For 10 crystals that contain cadmium we have calculated the longitudinal speed of sound and formation energy with SevenNet-0, and the runs were done in SevenNet. The results are tabulated below.

| crystal | structure | longitudinal speed of sound (km/s) | formation energy (eV/atom) |
|---|---|---|---|
| HgCdSe2 | P3m1 | 2.973 | -0.42 |
| Mg2ZnCd3Se6 | P2/m | 3.146 | -0.69 |
| Cd5HgSe2S4 | P3m1 | 3.548 | -0.55 |
| MgCd4HgSe4S2 | Cm | 3.554 | -0.65 |
| Mg3CdN | Pm-3m | 4.911 | -0.32 |
| Mg6Cd2CN | P4/mmm | 5.211 | -0.10 |
| MgZn3Cd2O6 | Cm | 5.375 | -1.51 |
| MgZn2CdO4 | P3m1 | 5.518 | -1.63 |
| Mg2Zn3CdO6 | P31m | 5.936 | -1.79 |
| MgAl2Ga2CdO8 | Imm2 | 7.032 | -2.31 |

The highest formation energy in the table belongs to Mg6Cd2CN (-0.10 eV/atom), and the lowest to MgAl2Ga2CdO8 (-2.31 eV/atom). By and large, the formation energy falls as the longitudinal speed of sound rises. Crystals whose longitudinal speed of sound is higher tend to have a formation energy that is lower. Compare Mg6Cd2CN and Mg2ZnCd3Se6. Although Mg6Cd2CN has the higher longitudinal speed of sound (5.211 km/s, with 3.146 km/s for Mg2ZnCd3Se6), its formation energy is higher, at -0.10 eV/atom against -0.69 eV/atom. Mg3CdN and Cd5HgSe2S4 also break the pattern. Although Mg3CdN has a higher longitudinal speed of sound than Cd5HgSe2S4 (4.911 km/s and 3.548 km/s respectively), its formation energy is higher: -0.32 eV/atom, compared with -0.55 eV/atom. Splitting the table, the 4 crystals that contain oxygen average -1.81 eV/atom in formation energy, and the rest average -0.46 eV/atom.